For 19 crystals of space group P4/mbm, formation energy, volume per atom and density were computed using r2SCAN in VASP, and the results are collected below. Mean atomic mass follows from the chemical formula alone and is given for comparison.

```
crystal    formation energy (eV/atom)  volume per atom (Å³)  mean atomic mass (u)  density (g/cm³)
KCaI3                          −1.902                43.932                 91.98              3.5
RbAlF4                         −3.679                13.649                 31.41              3.8
CrMoO6                         −1.579                12.163                 30.49              4.2
Al3Ge2                          0.270                17.456                 45.24              4.3
YB4                            −0.668                10.139                 26.43              4.3
Cs3NiF5                        −2.626                22.093                 61.38              4.6
Cs3PdF5                        −2.509                22.870                 66.68              4.8
NaAsTe2                        −0.174                28.910                 88.28              5.1
MoTeO6                         −1.482                12.832                 39.94              5.2
LaB2C2                         −0.580                11.605                 36.91              5.3
LaB4                           −0.631                11.215                 36.43              5.4
Cs3PtF5                        −2.453                23.032                 76.53              5.5
Sr2HfSnO6                      −3.134                13.451                 56.84              7.0
Tl3SiF7                        −2.684                16.412                 70.38              7.1
LiHg2Si2                        0.269                19.634                 92.86              7.9
Nb3B2                          −0.717                12.674                 60.07              7.9
Li2Pb5                         −0.171                26.875                149.98              9.3
Lu2Pd2Si                       −0.790                19.433                118.17             10.1
Hf3C2                          −0.433                13.513                111.90             13.8
```

At 43.932 Å³, the volume per atom of KCaI3 is the largest in the set, while YB4 sits at the bottom with 10.139 Å³. Crystals with a larger volume per atom mostly have a higher mean atomic mass as well, though not in every case.

Not every pair fits. Cs3NiF5 has 22.093 Å³ for the volume per atom and Hf3C2 has 13.513 Å³, but the mean atomic mass of Cs3NiF5 (61.38 u) is lower than that of Hf3C2 (111.90 u). RbAlF4 and Hf3C2 have nearly the same volume per atom (13.649 Å³ and 13.513 Å³) but clearly different mean atomic masses: 31.41 u and 111.90 u.